# Computed change in volume per atom and distance to the site's neighbours for a set of point defects in crystals that contain tellurium

Using r2SCAN+D4 calculations run in the unnamed code, the change in volume per atom and distance to the site's neighbours were determined for 10 point defects in crystals that contain tellurium. The results are shown below.

| crystal | crystal structure | defect | change in volume (%) | mean distance to neighbours (Å) |
|---|---|---|---|---|
| HgTe | zinc blende | 6.25% As | −1.7 | 2.5654 |
| ZnBeTe2 | I-42d | Ga-doped, cell of 32 atoms | 1.0 | 2.7523 |
| Ga2Tl2TeSe3 | R3m | 8.33% Sb | −0.1 | 2.6182 |
| Bi2Te2S | R-3m | Mg-doped, cell of 35 atoms | −2.2 | 2.8406 |
| Zn3CdTe4 | Pm | 16.7% Al | 1.6 | 2.6948 |
| TeSe | P2 | 16.7% Sb | −3.5 | 2.6845 |
| Sb2TeSe | P3m1 | Cl-doped, cell of 48 atoms | 1.2 | 2.9485 |
| Zn5CdTe3Se3 | P3m1 | Br-doped, cell of 36 atoms | 2.2 | 2.7424 |
| CdCuAgSiTe4 | I-4 | Ga-doped, cell of 40 atoms | −0.2 | 2.7619 |
| Ga2Te5 | I4/m | 12.5% Zn | −1.6 | 2.6594 |

Comparing the distance to the site's neighbours with the change in volume per atom across the table reveals no clear trend. Zn3CdTe4 with 16.7% Al and TeSe with 16.7% Sb have almost the same distance to the site's neighbours, 2.6948 Å and 2.6845 Å, yet their values of the change in volume per atom differ clearly, at 1.6 % and −3.5 %.